Table contents: density and mean nearest-neighbour distance of 13 crystals that contain antimony, from LDA calculations performed with VASP 6.6.1. The mean atomic masses listed are formula-based values, not calculation results.

\begin{tabular}{lrrr}
\hline
crystal & mean atomic mass (u) & density (g/cm³) & mean nearest-neighbour distance (Å) \\
\hline
Al3InSb4 (P-43m) & 85 & 4.739 & 2.6755 \\
Ga5Sb2As3 (I-4m2) & 82 & 5.574 & 2.4867 \\
AlNi2Sb (Pmn2\_1) & 67 & 7.880 & 2.4322 \\
Al5Sb4As (P4/mmm) & 70 & 5.620 & 2.9553 \\
GaBSb2 (P3m1) & 81 & 6.014 & 2.3643 \\
Co3Pd3Sb2 (P4mm) & 92 & 11.191 & 2.5988 \\
Bi2Sb2Te5S (P1) & 133 & 7.201 & 2.9273 \\
W3Sb7 (Im-3m) & 140 & 10.824 & 2.7848 \\
KMgSb (P4/nmm) & 62 & 3.426 & 3.1023 \\
Ga4B2Sb3As3 (P3m1) & 74 & 5.629 & 2.3643 \\
ScSbTeSe2 (R3m) & 90 & 5.898 & 2.7652 \\
HgPd2Sb (Heusler) & 134 & 12.796 & 2.8255 \\
MgMn2BiSb (P3m1) & 93 & 7.988 & 2.5643 \\
\hline
\end{tabular}

The data give no consistent trend linking mean nearest-neighbour distance to mean atomic mass.

Volumes from LDA are usually slightly underestimated, so the densities are slightly overestimated. It is not established by these calculations that all listed crystals can be synthesised, and some of them exist only as models.